# Values of Young's modulus, mean nearest-neighbour distance and elastic constant C12 in crystals of space group P-62m

Calculations with PET-OMAD-S, run in UPET, provide the Young's modulus, mean nearest-neighbour distance and elastic constant C12 of the 17 crystals of space group P-62m below.

| crystal | Young's modulus (GPa) | mean nearest-neighbour distance (Å) | C12 (GPa) |
|---|---|---|---|
| TiPt6Si2 | 113.8 | 2.47 | 244.72 |
| PdPtSi | 154.1 | 2.44 | 201.64 |
| Rh5Mo | 349.5 | 2.66 | 200.01 |
| TaNb5N6 | 435.9 | 2.19 | 197.79 |
| Re3P2S3 | 182.4 | 2.36 | 194.63 |
| ZrTa2N3 | 406.6 | 2.14 | 193.08 |
| TaNb3V2N6 | 499.8 | 2.14 | 165.18 |
| Ti3Ta3Si2B | 240.1 | 2.52 | 122.96 |
| HfMoSi | 234.3 | 2.61 | 118.23 |
| HfAgSn | 76.9 | 2.79 | 88.31 |
| Hf3Bi2S3 | 105.5 | 2.62 | 71.45 |
| CaHgAs | 27.5 | 2.91 | 57.43 |
| BaF2 | 68.8 | 2.65 | 54.00 |
| CaAgGe | 72.2 | 2.81 | 44.22 |
| NaCaP | 73.3 | 2.88 | 25.19 |
| Cs5NaSe3 | 7.6 | 3.22 | 21.59 |
| BaI2 | 24.6 | 3.51 | 20.73 |

The table shows a tendency for the mean nearest-neighbour distance to be smaller when the elastic constant C12 is higher. Against the trend, the mean nearest-neighbour distance of TiPt6Si2 is larger than that of ZrTa2N3, 2.47 Å against 2.14 Å, although its elastic constant C12 is higher, 244.72 GPa against 193.08 GPa. A further exception involves Rh5Mo and TaNb3V2N6: Rh5Mo has the higher elastic constant C12 (200.01 GPa against 165.18 GPa), yet its mean nearest-neighbour distance of 2.66 Å is larger than the 2.14 Å of TaNb3V2N6. TiPt6Si2 shows the highest elastic constant C12 in the table, at 244.72 GPa, while BaI2 shows the lowest elastic constant C12, at 20.73 GPa.